# Crystals of two elements and their calculated maximum zone-centre phonon frequency without LO shift and volume per atom

The table below lists the maximum zone-centre phonon frequency without LO shift and volume per atom of 8 crystals of two elements, calculated with AM05 in VASP 6.6.1.

| crystal | structure | max. phonon at Γ, no LO shift (cm⁻¹) | volume per atom (Å³) |
|---|---|---|---|
| SnS | rock salt | 38 | 23.7 |
| PtRu | CsCl type | 173 | 14.4 |
| In2Ir | P4/mmm | 203 | 19.9 |
| CuAu | P4/mmm | 204 | 14.2 |
| RhSn | NiAs type | 210 | 18.6 |
| CuRh3 | Pmmm | 248 | 13.0 |
| ZrN | rock salt | 501 | 11.8 |
| Mo2C | CdI2 type | 630 | 12.2 |

As a rule, though not without exceptions, crystals whose volume per atom is larger have a lower maximum zone-centre phonon frequency without LO shift. An exception is In2Ir: its volume per atom (19.9 Å³) is larger than that of PtRu (14.4 Å³), yet its maximum zone-centre phonon frequency without LO shift (203 cm⁻¹) is higher than that of PtRu (173 cm⁻¹).